Here we look at 13 films that contain germanium. For each one the table gives electron affinity and band gap, calculated with WC using GPAW. The atomic positions and cell shapes had already been relaxed with PBEsol. The present calculations start from those structures.

```
crystal          crystal structure                               film  electron affinity (eV)  band gap (eV)
Li2GeO3(100)                Cmc2_1                             14.4 Å                     2.4           3.69
SiGe(110)              zinc blende                    9.8 Å, H-capped                     3.3           1.09
SiGeN2O(001)                  P2_1                              9.6 Å                     3.7           2.69
Ge4H(111)                        –   13 Å, H-capped, H at the surface                     3.9           0.35
HfGeO4(100)                  I-4m2                              7.7 Å                     3.9           2.75
Ge3TeSeS(11-20)               P3m1                              9.9 Å                     4.0           0.60
SnGeSiC(11-20)                P3m1                              7.4 Å                     4.3           0.26
Ge2PbSe3(001)                    –             9 Å, Ge at the surface                     4.7           0.61
Si2GeN4(010)                P2_1/m                              7.4 Å                     4.7           0.99
Ge4Br(111)                       –  13 Å, H-capped, Br at the surface                     4.9           0.17
Ge4Cl(111)                       –  13 Å, H-capped, Cl at the surface                     5.3           0.21
GeSnO4(010)                   Cmmm                             13.1 Å                     6.5           0.85
Ge4F(111)                        –   13 Å, H-capped, F at the surface                     6.7           0.19
```

Ge4F(111) has the largest electron affinity in the table, 6.7 eV. At the other end, Li2GeO3(100) has the smallest electron affinity, 2.4 eV. The band gap and the electron affinity tend to move in opposite directions. A crystal with a larger band gap usually has a smaller electron affinity. Not every pair fits. Compare Si2GeN4(010) (band gap 0.99 eV, electron affinity 4.7 eV) with Ge4H(111) (band gap 0.35 eV, electron affinity 3.9 eV). The band gap is larger for Si2GeN4(010), and yet the electron affinity is larger.